We compute the formation energy and effective electron mass of 8 crystals of space group Pm with PBE+D3(BJ), using GPAW, and collect the results in the table.

| crystal | formation energy (eV/atom) | electron mass (mₑ) |
|---|---|---|
| ZrHf3Se2S6 | −1.61 | 0.47 |
| TaReS4 | −1.03 | 0.65 |
| LaVAs2Cl2 | −0.87 | 0.60 |
| Mo4Te3Se2S3 | −0.65 | 0.55 |
| Sb4Se3SI4 | −0.50 | 0.32 |
| SbAsSeSI2 | −0.42 | 0.28 |
| Bi2Sb2TeSe2S3 | −0.30 | 0.21 |
| Bi4Te3Se2S | −0.29 | 0.13 |

The effective electron mass reaches its maximum for TaReS4 (0.65 mₑ) and its minimum for Bi4Te3Se2S (0.13 mₑ). Where the effective electron mass is larger, the formation energy is usually lower.

LaVAs2Cl2 and ZrHf3Se2S6 run against this tendency: LaVAs2Cl2 has the larger effective electron mass of the two (0.60 mₑ against 0.47 mₑ), yet its formation energy, −0.87 eV/atom, is higher than that of ZrHf3Se2S6, −1.61 eV/atom. Splitting the table, we find a mean effective electron mass of 0.27 mₑ for the 3 crystals that contain antimony and of 0.48 mₑ for all others.